The 12 point defects in crystals that contain sodium in the table below were treated with LDA in SIESTA, and their calculated maximum atomic spin moment and maximum gap near the Fermi level are listed. The crystal structures used in these calculations had previously been relaxed with r2SCAN.

| crystal | crystal structure | defect | max. spin moment of an atom (μB) | max. gap near the Fermi level (eV) |
|---|---|---|---|---|
| NaCrS2 | R-3m | Cr vacancy, cell of 27 atoms | 2.76 | 0.531 |
| Na7Al3O8 | P-1 | Al vacancy (site 3 of 3), cell of 35 atoms | 0.83 | 2.566 |
| NaReO4 | I4_1/a | 12.5% N | 0.67 | 2.367 |
| Na2MgSe2 | Ibam | As-doped, cell of 30 atoms | 0.60 | 1.391 |
| NaMgBO3 | C2/c | Pb-doped, cell of 36 atoms | 0.43 | 2.253 |
| Na2SO4 | Fddd | Cl-doped, cell of 28 atoms | 0.38 | 2.872 |
| Na2CO3 | C2/m | 12.5% B | 0.30 | 3.783 |
| NaLiSiH6 | F-43m | H vacancy, cell of 35 atoms | 0.30 | 0.874 |
| Na4SeSO8 | F222 | F-doped, cell of 28 atoms | 0.24 | 3.021 |
| Na2WO4 | spinel | Ta-doped, cell of 28 atoms | 0.22 | 4.712 |
| Na2MoO4 | spinel | Ta-doped, cell of 56 atoms | 0.20 | 4.168 |
| NaLiTa2O6 | R3 | Na vacancy, cell of 39 atoms | 0.08 | 4.346 |

Crystals with a larger maximum atomic spin moment generally have a smaller maximum gap near the Fermi level. This tendency is not without exceptions. The Al vacancy in Na7Al3O8 has a larger maximum atomic spin moment than the H vacancy in NaLiSiH6 (0.83 μB against 0.30 μB), yet its maximum gap near the Fermi level is larger (2.566 eV against 0.874 eV). Values of the maximum gap near the Fermi level range from 0.531 eV for the Cr vacancy in NaCrS2 to 4.712 eV for Ta-doped Na2WO4.